Computed surface energy and work function of films with (11-20) faces

For 11 films with (11-20) faces, the surface energy and work function given here were computed with PBEsol, using GPAW 26.7.0.

```
crystal            crystal structure   film  surface energy (J/m²)  work function (eV)
NiMoP2(11-20)               P6_3/mmc  8.3 Å                  2.220               4.758
IrRu(11-20)                     R-3m  8.0 Å                  3.406               4.680
CdSiCS(11-20)                   P3m1  5.0 Å                  0.877               4.522
AgPd2Sn2(11-20)                 P3m1  6.7 Å                  0.973               4.515
Nb2CoCuSn2(11-20)               P3m1  6.5 Å                  1.749               4.514
PtPb(11-20)                NiAs type  8.6 Å                  0.893               4.367
Hf2AsP(11-20)               P6_3/mmc  5.5 Å                  1.916               4.116
Ta2C(11-20)                     R-3m  7.7 Å                  3.677               3.962
Nb2C(11-20)                CdI2 type  7.8 Å                  3.277               3.440
ZrNbCN(11-20)                    R3m  8.0 Å                  3.080               3.274
YSc(11-20)                   WC type  6.9 Å                  1.155               3.013
```

At 4.758 eV, the work function of NiMoP2(11-20) is the largest listed, whereas that of YSc(11-20), at 3.013 eV, is the smallest. No consistent pattern links the surface energy to the work function among these crystals.